# Minimum direct gap and Young's modulus of crystals that contain aluminium

Calculations with optB86b-vdW in VASP 6.6.1 gave the minimum direct gap and Young's modulus of the 6 crystals that contain aluminium listed here.

```
crystal,minimum direct gap (eV),Young's modulus (GPa)
AlN (rock salt),5.676,520.02
AlN (zinc blende),4.144,303.01
AlP (zinc blende),3.196,119.02
AlAs (zinc blende),1.859,98.28
Sc2AlN3 (P-3m1),1.833,377.02
AlSb (zinc blende),1.369,72.01
```

Of all entries, the Young's modulus of AlN (rock salt) was highest (520.02 GPa), and that of AlSb was lowest (72.01 GPa). Crystals with a higher Young's modulus mostly had a larger minimum direct gap as well.

Sc2AlN3 and AlP did not follow this tendency. Sc2AlN3 had the higher Young's modulus of the two (377.02 GPa against 119.02 GPa), but its minimum direct gap of 1.833 eV was smaller than the 3.196 eV of AlP. For AlN (zinc blende) 303.01 GPa, AlP 119.02 GPa, AlAs 98.28 GPa, AlSb 72.01 GPa, in which one element moved down its group, the Young's modulus went down at every step. The 3 crystals that contain nitrogen had a mean Young's modulus of 400.02 GPa, the others one of 96.44 GPa.